The table lists the effective electron mass, band gap, effective hole mass and formation energy of 12 crystals that contain oxygen. All values were calculated with PBE in GPAW.

| crystal | structure | electron mass (mₑ) | band gap (eV) | hole mass (mₑ) | formation energy (eV/atom) |
|---|---|---|---|---|---|
| Sr4P2O | I4/mmm | 0.30 | 1.3 | 0.62 | −1.548 |
| Ba4Se3O | Pm-3m | 0.42 | 1.4 | 1.21 | −1.977 |
| Zr2GeSnO8 | I-42m | 0.42 | 2.3 | 2.14 | −2.469 |
| MgTiO3 | R3m | 0.46 | 2.3 | 1.54 | −2.637 |
| LaYCu2O4 | C2/m | 0.76 | 2.6 | 2.16 | −2.327 |
| BaZr2TiPb2O9 | P3m1 | 1.00 | 2.6 | 1.69 | −2.667 |
| HfZn2GeO6 | R3 | 0.30 | 2.8 | 3.45 | −2.023 |
| NbAlO4 | I4_1/a | 1.80 | 2.9 | 1.05 | −2.727 |
| BaZrHfSnO6 | R3m | 0.81 | 3.0 | 1.25 | −2.878 |
| Hf2SiSnO8 | I-4m2 | 0.56 | 3.4 | 3.66 | −2.679 |
| BaCaHf2O6 | Fm-3m | 0.51 | 3.6 | 1.27 | −3.234 |
| Al4GeO8 | C2/m | 0.41 | 3.7 | 4.19 | −2.642 |

Compare the effective electron mass with the formation energy. Where the effective electron mass is larger, the formation energy tends to be lower. The tendency does not hold for BaZr2TiPb2O9 and BaCaHf2O6. The effective electron mass of BaZr2TiPb2O9 is 1.00 mₑ, that of BaCaHf2O6 is 0.51 mₑ. The formation energy of BaZr2TiPb2O9 is −2.667 eV/atom, that of BaCaHf2O6 is −3.234 eV/atom, so it is higher for BaZr2TiPb2O9.

Band gaps calculated with PBE are usually smaller than measured ones.